Calculated densities of states near the Fermi level for crystals that contain phosphorus

Below you'll find 9 crystals that contain phosphorus with their densities of states near the Fermi level. These are calculated values. The method was r2SCAN, run in GPAW. The mean atomic mass is not a result of the calculations. It follows from the formula.

| crystal | structure | DOS within 0.2 eV of the Fermi level (states/eV per atom) | mean atomic mass (u) |
|---|---|---|---|
| NbP | P6_3/mmc | 0.702 | 61.9 |
| BSbP2 | P-4m2 | 0.302 | 48.6 |
| Ir2P | antifluorite | 0.266 | 138.5 |
| CrP2 | C2/m | 0.209 | 38.0 |
| AlB3Sb2P2 | Amm2 | 0.151 | 45.6 |
| Zn3AsP | Cmme | 0.124 | 60.4 |
| Lu4Sb2AsP | P2/m | 0.120 | 131.2 |
| AsP | R3m | 0.091 | 52.9 |
| AlIn3PN3 | P3m1 | 0.076 | 55.6 |

Knowing the mean atomic mass of a crystal here tells you little about its density of states near the Fermi level. The density of states near the Fermi level ranges from 0.076 states/eV per atom for AlIn3PN3 to 0.702 states/eV per atom for NbP.